**The surface energy and mean nearest-neighbour distance of films that contain tellurium**

Using SevenNet 0.13.0 with SevenNet-l3i5+D3(BJ), the surface energy and mean nearest-neighbour distance were calculated for 7 films that contain tellurium, and the table below gives the values.

```
crystal           crystal structure    film  surface energy (J/m²)  mean nearest-neighbour distance (Å)
NbBiTe4(110)                   Imma  11.4 Å                    0.3                                 2.78
MgTe(110)               zinc blende   6.9 Å                    0.5                                 2.74
ZnCd2Te3(11-20)                P3m1   9.2 Å                    0.3                                 2.70
BeCdHgTe3(11-20)               P3m1   4.5 Å                    0.3                                 2.58
Mg4TeSe3(010)                    Cm   8.6 Å                    0.6                                 2.55
ReTeS(001)                    F-43m   5.0 Å                    0.8                                 2.45
Mg5TeS4(100)                  I-4m2   6.2 Å                    0.7                                 2.43
```

The 3 crystals that contain magnesium have a mean surface energy of 0.6 J/m², the others one of 0.4 J/m². Where the mean nearest-neighbour distance is larger, the surface energy is mostly lower. For MgTe(110) and BeCdHgTe3(11-20) the tendency does not hold. With 2.74 Å, the mean nearest-neighbour distance of MgTe(110) is larger than the 2.58 Å of BeCdHgTe3(11-20), yet its surface energy, 0.5 J/m², is higher than 0.3 J/m².